**Crystals of space group P4/mmm that contain oxygen: minimum optical phonon frequency, formation energy and density**

The table lists the minimum optical phonon frequency, formation energy and density of 9 crystals of space group P4/mmm that contain oxygen, which we calculate with SevenNet-0 in SevenNet.

| crystal | min. optical phonon at Γ (cm⁻¹) | formation energy (eV/atom) | density (g/cm³) |
|---|---|---|---|
| CsNdTi2O6 | −250.2 | −2.9184 | 6.14 |
| Ba3Ti2RuO9 | −209.5 | −2.6803 | 6.30 |
| BaHfTi2O6 | −183.8 | −2.7662 | 6.90 |
| KYHf2O6 | −148.4 | −3.2274 | 7.02 |
| SrRu2PbO6 | −120.0 | −1.3542 | 7.75 |
| KLaZr2O6 | −82.8 | −3.1679 | 5.19 |
| CaNb2PbO6 | −56.4 | −2.3435 | 6.51 |
| BaSr2Nb3O9 | 56.9 | −2.7960 | 5.86 |
| Ba2ZrSnO6 | 77.1 | −2.7616 | 6.41 |

The minimum optical phonon frequency reaches its maximum for Ba2ZrSnO6 (77.1 cm⁻¹) and its minimum for CsNdTi2O6 (−250.2 cm⁻¹). We find no clear link between the formation energy and the minimum optical phonon frequency in this set. Splitting the table, we find a mean minimum optical phonon frequency of −214.5 cm⁻¹ for the 3 crystals that contain titanium and of −45.6 cm⁻¹ for all others.

The phonon table uses negative numbers for imaginary frequencies. Each of these signals that the structure, as given, is not stable in this form.